# Volume per atom and net spin moment per atom across crystals that contain nickel

For 11 crystals that contain nickel, I give the volume per atom and net spin moment per atom below. These are calculated values, obtained with PBE as implemented in GPAW 26.7.0. Unlike the other columns, the mean atomic mass follows from the formula alone.

| crystal | structure | mean atomic mass (u) | volume per atom (Å³) | net moment per atom (μB) |
|---|---|---|---|---|
| Mn2In8NiCu | P422 | 95.89 | 20.27 | 0.01 |
| Fe4Ni2Pt | R-3m | 76.55 | 12.49 | 1.85 |
| NiAg | R-3m | 83.28 | 14.32 | 0.12 |
| Fe5Co2Ni2Pd | P4/mmm | 62.09 | 12.08 | 1.89 |
| Ni2Cu3PtIr3 | P31m | 119.97 | 13.24 | 0.24 |
| Mn3CoNi2P3 | Amm2 | 48.23 | 11.45 | 0.85 |
| CoNi2Pt | C2/m | 92.85 | 12.30 | 0.87 |
| Fe3NiB4 | Pm | 33.68 | 7.99 | 0.32 |
| La2AlNiO6 | C2/m | 45.95 | 11.53 | 0.10 |
| CoNiPd2 | Cmmm | 82.62 | 13.31 | 0.85 |
| Na2TiNiO4 | P2/m | 27.07 | 10.72 | 0.25 |

I see a tendency for a larger volume per atom to go with a higher mean atomic mass. It is not without exceptions. Compare NiAg with Ni2Cu3PtIr3: NiAg has the larger volume per atom (14.32 Å³ versus 13.24 Å³), but a mean atomic mass (83.28 u) that is lower than that of Ni2Cu3PtIr3 (119.97 u). The tendency also fails for CoNiPd2 and CoNi2Pt. I get 13.31 Å³ and 12.30 Å³ for the volume per atom, so CoNiPd2 has the larger volume per atom, but I get 82.62 u and 92.85 u for the mean atomic mass, so its mean atomic mass is lower. I note that Ni2Cu3PtIr3 and CoNiPd2 are close in volume per atom, 13.24 Å³ versus 13.31 Å³, yet far apart in mean atomic mass, 119.97 u versus 82.62 u.

PBE tends to overestimate volumes slightly. The densities here are correspondingly slightly too low.